The table lists the Fermi velocity and mean nearest-neighbour distance of 11 crystals with the bcc structure, calculated with WC in SIESTA.

```
crystal  mean Fermi velocity (×10⁵ m/s)  mean nearest-neighbour distance (Å)
Cr                                 5.45                               2.4424
V                                  4.07                               2.5724
W                                  8.20                               2.7393
Ti                                 3.08                               2.7865
Ag                                13.93                               2.8062
Au                                14.41                               2.8102
Nb                                 5.68                               2.8433
Li                                 8.47                               2.9665
Pb                                13.25                               3.4226
La                                 3.15                               3.5828
Ca                                 2.77                               3.7048
```

The Fermi velocity and the mean nearest-neighbour distance show no clear relation in this table. Of all entries, Ca has the largest mean nearest-neighbour distance (3.7048 Å) and Cr the smallest (2.4424 Å).